# Crystals of space group P4/nmm that contain antimony: densities of states near the Fermi level

For this exercise, 14 crystals of space group P4/nmm that contain antimony were calculated with PBEsol in Quantum ESPRESSO, and the table gives their densities of states near the Fermi level. The mean atomic mass in the table is simply derived from the formula of each crystal.

| crystal | mean atomic mass (u) | DOS within 0.2 eV of the Fermi level (states/eV per atom) |
|---|---|---|
| CsHfSb | 144.39 | 1.06 |
| KPbSb | 122.69 | 0.37 |
| LaPd2Sb2 | 119.05 | 0.36 |
| LaZnSb2 | 111.95 | 0.41 |
| CsFeSb | 103.50 | 1.17 |
| CsVSb | 101.87 | 1.12 |
| NbGeSb | 95.77 | 0.27 |
| ZrGeSb | 95.20 | 0.35 |
| SrCu2Sb2 | 91.65 | 0.31 |
| Cu2Sb | 82.95 | 0.29 |
| TiGeSb | 80.75 | 0.44 |
| MoSbN | 77.24 | 0.28 |
| NaZnSb | 70.04 | 0.10 |
| Sb2PClO | 65.19 | 0.18 |

Of the crystals in the table, CsFeSb has the highest density of states near the Fermi level, 1.17 states/eV per atom, and NaZnSb the lowest, 0.10 states/eV per atom. Crystals with a higher density of states near the Fermi level mostly have a higher mean atomic mass as well.

Not every pair follows this. Although CsVSb has a higher density of states near the Fermi level than KPbSb (1.12 states/eV per atom against 0.37 states/eV per atom), its mean atomic mass is lower (101.87 u against 122.69 u). Comparing TiGeSb with NbGeSb gives a further exception. With a density of states near the Fermi level of 0.44 states/eV per atom, TiGeSb lies above NbGeSb at 0.27 states/eV per atom, so TiGeSb has the higher density of states near the Fermi level. Even so, its mean atomic mass of 80.75 u is lower than the 95.77 u found for NbGeSb. The 3 crystals that contain caesium have a mean density of states near the Fermi level of 1.12 states/eV per atom. The others have a mean of 0.31 states/eV per atom.